The table below lists the minimum direct gap, effective electron mass, density and mean nearest-neighbour distance of 13 crystals of space group Amm2 that contain phosphorus, all calculated with PBEsol in VASP.

<table>
<tr><th>crystal</th><th>minimum direct gap (eV)</th><th>electron mass (mₑ)</th><th>density (g/cm³)</th><th>mean nearest-neighbour distance (Å)</th></tr>
<tr><td>Li4PC2N3</td><td>2.10</td><td>0.711</td><td>1.44</td><td>1.607</td></tr>
<tr><td>Al3BP4</td><td>0.91</td><td>0.499</td><td>2.47</td><td>2.178</td></tr>
<tr><td>Al4AsP3</td><td>1.31</td><td>0.302</td><td>2.72</td><td>2.379</td></tr>
<tr><td>Al3InP4</td><td>1.38</td><td>0.325</td><td>3.07</td><td>2.385</td></tr>
<tr><td>Al4As3P</td><td>1.29</td><td>0.299</td><td>3.39</td><td>2.417</td></tr>
<tr><td>AlGa2InP4</td><td>1.31</td><td>0.244</td><td>3.92</td><td>2.379</td></tr>
<tr><td>Al8Sb6AsP</td><td>0.66</td><td>0.182</td><td>4.01</td><td>2.543</td></tr>
<tr><td>AlGaIn2AsP3</td><td>0.71</td><td>0.091</td><td>4.40</td><td>2.432</td></tr>
<tr><td>Cu5PS4Cl2</td><td>1.29</td><td>0.232</td><td>4.57</td><td>2.194</td></tr>
<tr><td>AlGa3As3P</td><td>0.87</td><td>0.070</td><td>4.62</td><td>2.409</td></tr>
<tr><td>TaSb2PO10</td><td>1.27</td><td>0.482</td><td>4.96</td><td>1.779</td></tr>
<tr><td>Ag5PS4Cl2</td><td>1.61</td><td>0.224</td><td>5.20</td><td>2.319</td></tr>
<tr><td>HfPN3</td><td>0.77</td><td>0.525</td><td>5.89</td><td>1.729</td></tr>
</table>

In most rows, effective electron mass and mean nearest-neighbour distance pull in opposite directions: a larger effective electron mass usually comes with a smaller mean nearest-neighbour distance. Al3InP4 and Cu5PS4Cl2 do not fit the pattern. The effective electron mass of Al3InP4, 0.325 mₑ, is larger than that of Cu5PS4Cl2, 0.232 mₑ, but its mean nearest-neighbour distance is larger: 2.385 Å versus 2.194 Å. Across the table, mean nearest-neighbour distances run from 1.607 Å for Li4PC2N3 to 2.543 Å for Al8Sb6AsP.